Calculated band gap and volume per atom for crystals of space group P3m1 that contain phosphorus

Entries: 8 crystals of space group P3m1 that contain phosphorus. For each, band gap and volume per atom as calculated with r2SCAN+D3(BJ) (GPAW 26.7.0).

```
crystal	band gap (eV)	volume per atom (Å³)
GaInBP3	0.43	18.9
AlGaTlP3	0.97	22.3
In3AsP2	0.70	26.2
Ga3AsP2	1.69	21.0
GePbP2	0.39	27.3
AlInP2	1.78	22.7
Al3AsP2	1.69	21.1
Al2PN	0.00	14.8
```

Volume per atom versus band gap: no discernible pattern. Range of volume per atom: from 14.8 Å³ for Al2PN to 27.3 Å³ for GePbP2. Down the group, volume per atom does not change in one direction: Al3AsP2 21.1 Å³, Ga3AsP2 21.0 Å³, In3AsP2 26.2 Å³.